For 6 point defects in crystals that contain vanadium, the maximum atomic spin moment and gap between filled and empty levels were calculated with LDA using CP2K 2026.2, and the results are collected in the table. All structures used here had first been relaxed with HSE06.

| crystal | crystal structure | defect | max. spin moment of an atom (μB) | gap between filled and empty levels (eV) |
|---|---|---|---|---|
| Ca2VO3 | C2/m | Ti-doped, cell of 48 atoms | 2.710 | 0.13 |
| LaVO4 | P2_1/c | P-doped, cell of 24 atoms | 0.673 | 0.33 |
| ScVO4 | I4_1/a | In-doped, cell of 24 atoms | 0.642 | 0.41 |
| Mg2V2O7 | C2/m | P-doped, cell of 33 atoms | 0.767 | 0.33 |
| MgVO3 | Cmcm | N-doped, cell of 40 atoms | 1.101 | 0.06 |
| YVO4 | I4_1/a | P-doped, cell of 24 atoms | 0.655 | 0.28 |

The gap between filled and empty levels and the maximum atomic spin moment mostly ran in opposite directions: crystals with a larger gap between filled and empty levels generally showed a smaller maximum atomic spin moment. Comparing P-doped Mg2V2O7 with P-doped YVO4 went against the tendency: the gap between filled and empty levels of P-doped Mg2V2O7 was larger (0.33 eV against 0.28 eV), yet its maximum atomic spin moment was larger (0.767 μB against 0.655 μB). Of the crystals in the table, In-doped ScVO4 had the largest gap between filled and empty levels, at 0.41 eV, and N-doped MgVO3 the smallest gap between filled and empty levels, at 0.06 eV.